We have now calculated the electron affinity, ionisation energy and minimum direct gap for 13 films that contain chlorine, using HSE06@PBE in GPAW 26.7.0, and the results are collected in the table. Before these calculations, we relaxed all structures with PBE.

| crystal | crystal structure | film | electron affinity (eV) | ionisation energy (eV) | minimum direct gap (eV) |
|---|---|---|---|---|---|
| LaClO(100) | P4/nmm | 4.1 Å | 1.1 | 8.048 | 7.1 |
| CsClO3(100) | Pmn2_1 | 6.6 Å | 0.9 | 7.438 | 6.7 |
| Li2BrCl(110) | P4/mmm | 16.0 Å | 1.3 | 7.758 | 6.5 |
| Li4BrCl3(10-10) | – | 14 Å, Br at the surface | 1.8 | 7.676 | 5.9 |
| NaCl(110) | rock salt | 4.0 Å | 1.8 | 7.581 | 5.8 |
| CsNaCl2(11-20) | R-3m | 6.7 Å | 1.3 | 6.491 | 5.2 |
| Sr2IBrCl2(11-20) | R3m | 9.6 Å | 2.6 | 7.290 | 4.7 |
| CaHCl(11-20) | P6_3/mmc | 7.7 Å | 1.1 | 5.816 | 4.7 |
| Na5I2Cl3(100) | C2/m | 6.1 Å | 2.4 | 6.397 | 4.0 |
| CsTlICl(110) | P4mm | 3.5 Å | 1.8 | 5.457 | 3.6 |
| LiAg3Cl4(100) | C2/m | 6.4 Å | 3.5 | 6.963 | 3.4 |
| BiSeCl(001) | Pnma | 11.7 Å | 4.2 | 6.505 | 2.4 |
| Si4Cl(111) | – | 13 Å, H-capped, Cl at the surface | 4.6 | 6.111 | 2.3 |

As a rough rule here, the higher the ionisation energy, the larger the minimum direct gap. The trend does not hold for BiSeCl(001) compared with CaHCl(11-20). With 6.505 eV against 5.816 eV, BiSeCl(001) has the higher ionisation energy, but its minimum direct gap of 2.4 eV is smaller than that of CaHCl(11-20), which is 4.7 eV. For the 3 crystals that contain bromine, the ionisation energy comes to 7.575 eV on average, against 6.681 eV for the remaining ones.